This table holds calculated density, volume per atom and formation energy for 12 crystals of space group Pm. The method is r2SCAN, and the program is the unnamed code. The mean atomic mass is not a calculated result. It follows from the formula.

```
crystal       density (g/cm³)  volume per atom (Å³)  formation energy (eV/atom)  mean atomic mass (u)
AlIn5Sb4As2              5.37                 31.88                     −0.2862                103.16
Si3Ge5                   4.29                 21.66                      0.0264                 55.93
Si3Sn2C3                 4.37                 17.00                      0.7198                 44.71
Nb2PtIrMo4              12.42                 16.00                     −0.2349                119.61
Si6GeSn2PbC6             5.00                 15.71                      0.2591                 47.36
Ti4Pt3RuSi8              7.39                 15.49                     −0.5027                 68.90
NiPt5Si5Ge              12.07                 14.30                     −0.5153                103.93
CoPt5Si5Ge              12.20                 14.14                     −0.5220                103.95
NiPtIr2Si4              11.12                 14.01                     −0.6866                 93.82
NiRuSiGe                 8.06                 13.42                     −0.4381                 65.12
Ta2NbMoC3               11.51                 12.09                     −0.5088                 83.83
Si4GeSnN8                4.23                 11.65                     −0.7766                 29.70
```

The volume per atom is largest for AlIn5Sb4As2, at 31.88 Å³, and smallest for Si4GeSnN8, at 11.65 Å³. As formation energy rises, volume per atom mostly rises too. Si6GeSn2PbC6 and AlIn5Sb4As2 break the pattern. The formation energy of Si6GeSn2PbC6 is higher (0.2591 eV/atom against −0.2862 eV/atom), but its volume per atom is smaller (15.71 Å³ against 31.88 Å³). NiRuSiGe and NiPt5Si5Ge are another exception. NiRuSiGe has the higher formation energy (−0.4381 eV/atom against −0.5153 eV/atom), yet its volume per atom is smaller than that of NiPt5Si5Ge (13.42 Å³ against 14.30 Å³).